Computed mean nearest-neighbour distance and density of selected crystals of space group P4/mmm

Calculated values of mean nearest-neighbour distance and density for 11 crystals of space group P4/mmm follow. Method: PET-OMat-S. Program: UPET. The mean atomic mass requires no calculation beyond the formula.

| crystal | mean nearest-neighbour distance (Å) | mean atomic mass (u) | density (g/cm³) |
|---|---|---|---|
| Cu2AuSn | 2.7950 | 110.7 | 11.373 |
| AlW | 2.7181 | 105.4 | 11.264 |
| Cu3Pt | 2.5326 | 96.4 | 12.519 |
| InCu | 2.8689 | 89.2 | 8.412 |
| CoNiSn2 | 2.7440 | 88.8 | 9.238 |
| Ba2TiPbO6 | 2.2052 | 62.6 | 7.025 |
| Ca2SeS | 2.9228 | 47.8 | 3.178 |
| Al2SnPbO6 | 2.0204 | 47.6 | 7.332 |
| BaTi2SnO6 | 2.1486 | 44.8 | 5.843 |
| Sr2TiSnO6 | 2.1477 | 43.8 | 5.550 |
| Ca2VMnO6 | 2.0452 | 28.2 | 4.159 |

- The largest mean nearest-neighbour distance belongs to Ca2SeS, at 2.9228 Å. The smallest mean nearest-neighbour distance belongs to Al2SnPbO6, at 2.0204 Å.
- A higher mean atomic mass mostly goes with a larger mean nearest-neighbour distance in this table.
- Compare AlW and Ca2SeS: mean atomic mass 105.4 u against 47.8 u, mean nearest-neighbour distance 2.7181 Å against 2.9228 Å. Despite the higher mean atomic mass, AlW has the smaller mean nearest-neighbour distance.
- The same holds for Cu3Pt against CoNiSn2: mean atomic mass 96.4 u against 88.8 u, hence higher for Cu3Pt, while the mean nearest-neighbour distance of Cu3Pt (2.5326 Å) is smaller than the 2.7440 Å of CoNiSn2.
- Ca2SeS and Al2SnPbO6 have nearly the same mean atomic mass (47.8 u and 47.6 u) but clearly different mean nearest-neighbour distance (2.9228 Å and 2.0204 Å).